Using PET-OMat-S in UPET 0.3.1, we calculated the bulk modulus, maximum zone-centre phonon frequency without LO shift and elastic constant C33 of 13 crystals of space group P-4m2, and the results are collected in the table below.

| crystal | bulk modulus (GPa) | max. phonon at Γ, no LO shift (cm⁻¹) | C33 (GPa) |
|---|---|---|---|
| Sm2AgAuSb4 | 66.3 | 146 | 77 |
| Ni3Pt3Sb2 | 171.4 | 193 | 226 |
| Fe3Co2Pt3 | 137.6 | 231 | 199 |
| Fe2Co3Pd3 | 130.9 | 241 | 191 |
| FeNi3Pd3Pt | 178.5 | 251 | 234 |
| Mn3Co3Sn2 | 118.1 | 257 | 161 |
| TiV3W8 | 211.0 | 304 | 283 |
| AlGa7Sb8 | 46.0 | 324 | 74 |
| CrAl2FeGe2 | 106.2 | 329 | 240 |
| GaAlAs2 | 63.1 | 359 | 99 |
| Al3CuAs2S2 | 72.0 | 423 | 100 |
| Mg3CdO4 | 107.6 | 602 | 134 |
| Hf3WO8 | 187.1 | 657 | 303 |

TiV3W8 has the highest bulk modulus in the table, 211.0 GPa, and AlGa7Sb8 the lowest bulk modulus, 46.0 GPa. A higher elastic constant C33 tends to go with a higher bulk modulus in this table. One pair that breaks the pattern is CrAl2FeGe2 and Fe3Co2Pt3. Although CrAl2FeGe2 has a higher elastic constant C33 (240 GPa, compared with 199 GPa for Fe3Co2Pt3), its bulk modulus is lower (106.2 GPa, compared with 137.6 GPa). A mean bulk modulus of 71.8 GPa for the 4 crystals that contain aluminium compares with 145.4 GPa for all the others.